The table lists the density of states near the Fermi level and change in volume per atom of 12 point defects in crystals that contain carbon, all calculated with HSE06 in the unnamed plane-wave code.

| crystal | crystal structure | defect | DOS within 0.4 eV of the Fermi level (states/eV per atom) | change in volume (%) |
|---|---|---|---|---|
| TaC | rock salt | 6.25% Al | 0.28 | -0.72 |
| GaMo2C | P6_3/mmc | V-doped, cell of 32 atoms | 0.44 | -0.72 |
| ZrHf2C2 | R-3m | N-doped, cell of 35 atoms | 0.39 | -0.57 |
| Cr23C6 | Fm-3m | Fe-doped, cell of 29 atoms | 0.43 | -0.30 |
| Ti10Ga6C | P-31m | 3.33% Ta | 0.58 | 0.19 |
| NbC | rock salt | Sc-doped, cell of 32 atoms | 0.31 | 0.42 |
| HfC | rock salt | F-doped, cell of 32 atoms | 0.15 | 0.51 |
| TiC | rock salt | Mg-doped, cell of 54 atoms | 0.14 | 0.57 |
| Sc2C | CdI2 type | Na-doped, cell of 27 atoms | 0.48 | 1.38 |
| Mo2C | P-31m | Si-doped, cell of 27 atoms | 0.44 | 3.37 |
| Ti2GaC | P6_3/mmc | 12.5% Si | 0.29 | 3.45 |
| Ti8C5 | R-3m | 12.5% Zr | 0.34 | 4.11 |

The change in volume per atom and the density of states near the Fermi level show no clear relation in this table. The 4 crystals that contain titanium have a mean change in volume per atom of 2.08 %, the others one of 0.42 %.